Calculated density, mean nearest-neighbour distance and effective electron mass of crystals of space group Cm

This table holds calculated values for 11 crystals of space group Cm. It gives their density, mean nearest-neighbour distance and effective electron mass. PBEsol in Quantum ESPRESSO 7.5 was used.

```json
[
  {"crystal": "AlIn3N4", "density (g/cm³)": 6.315, "mean nearest-neighbour distance (Å)": 2.02, "electron mass (mₑ)": 0.07},
  {"crystal": "Cd4Te3S", "density (g/cm³)": 5.646, "mean nearest-neighbour distance (Å)": 2.67, "electron mass (mₑ)": 0.05},
  {"crystal": "MgZn2CdTe4", "density (g/cm³)": 5.245, "mean nearest-neighbour distance (Å)": 2.68, "electron mass (mₑ)": 0.10},
  {"crystal": "MgZn3Hg2S6", "density (g/cm³)": 5.203, "mean nearest-neighbour distance (Å)": 2.37, "electron mass (mₑ)": 0.14},
  {"crystal": "Al3Ga2InN6", "density (g/cm³)": 5.052, "mean nearest-neighbour distance (Å)": 1.92, "electron mass (mₑ)": 0.24},
  {"crystal": "Zn4TeSeS2", "density (g/cm³)": 5.017, "mean nearest-neighbour distance (Å)": 2.38, "electron mass (mₑ)": 0.13},
  {"crystal": "YSc4AlGaN7", "density (g/cm³)": 4.974, "mean nearest-neighbour distance (Å)": 2.13, "electron mass (mₑ)": 0.31},
  {"crystal": "Al2GaIn2As5", "density (g/cm³)": 4.874, "mean nearest-neighbour distance (Å)": 2.49, "electron mass (mₑ)": 0.04},
  {"crystal": "Ga2SiGeO7", "density (g/cm³)": 4.822, "mean nearest-neighbour distance (Å)": 1.72, "electron mass (mₑ)": 0.32},
  {"crystal": "YScAl4N6", "density (g/cm³)": 3.777, "mean nearest-neighbour distance (Å)": 1.93, "electron mass (mₑ)": 0.76},
  {"crystal": "KPH2SO3", "density (g/cm³)": 2.239, "mean nearest-neighbour distance (Å)": 1.51, "electron mass (mₑ)": 0.45}
]
```

The effective electron mass and the density tend to move in opposite directions. A larger effective electron mass mostly goes with a lower density. Compare MgZn3Hg2S6 and Al2GaIn2As5. MgZn3Hg2S6 has a larger effective electron mass, 0.14 mₑ against 0.04 mₑ. Yet its density is higher, 5.203 g/cm³ against 4.874 g/cm³. The density is highest for AlIn3N4 (6.315 g/cm³) and lowest for KPH2SO3 (2.239 g/cm³).